Screening crystals of three elements by density, mean nearest-neighbour distance and minimum optical phonon frequency

Here we give the density, mean nearest-neighbour distance and minimum optical phonon frequency for 11 crystals of three elements. These are calculated values, obtained with SevenNet-l3i5 in SevenNet. The mean atomic mass is not a calculated result. It follows directly from the chemical formula.

```
crystal    structure  density (g/cm³)  mean nearest-neighbour distance (Å)  mean atomic mass (u)  min. optical phonon at Γ (cm⁻¹)
CrWSi4          C2/m             7.41                                 2.53                  58.0                              170
ZrTaC           P3m1            10.07                                 2.23                  94.7                              137
Fe2CoPt         Pmmm            12.21                                 2.49                  91.4                              107
ScRh3C         Pm-3m             8.77                                 2.22                  73.1                              100
TiTaW           Imma            13.36                                 2.74                 137.6                               90
GaAlAs2          R3m             4.31                                 2.49                  61.6                               70
Si2Ge3Sn        P3m1             4.50                                 2.46                  65.5                               53
Fe3Co10Pd       P3m1             9.49                                 2.42                  61.7                               35
PdPtSi         P-62m            12.37                                 2.46                 109.9                               34
MgCdTe2          R3m             4.58                                 2.83                  98.0                               31
Lu3AlO6           Pm             8.24                                 2.06                  64.8                             -216
```

No clear relation between minimum optical phonon frequency and density shows up in this table. CrWSi4 has the highest minimum optical phonon frequency in the set, at 170 cm⁻¹, while the lowest minimum optical phonon frequency belongs to Lu3AlO6, at -216 cm⁻¹. Some frequencies in the table are listed as negative. By convention, these are imaginary frequencies, and they show that the structure, as given, is not stable.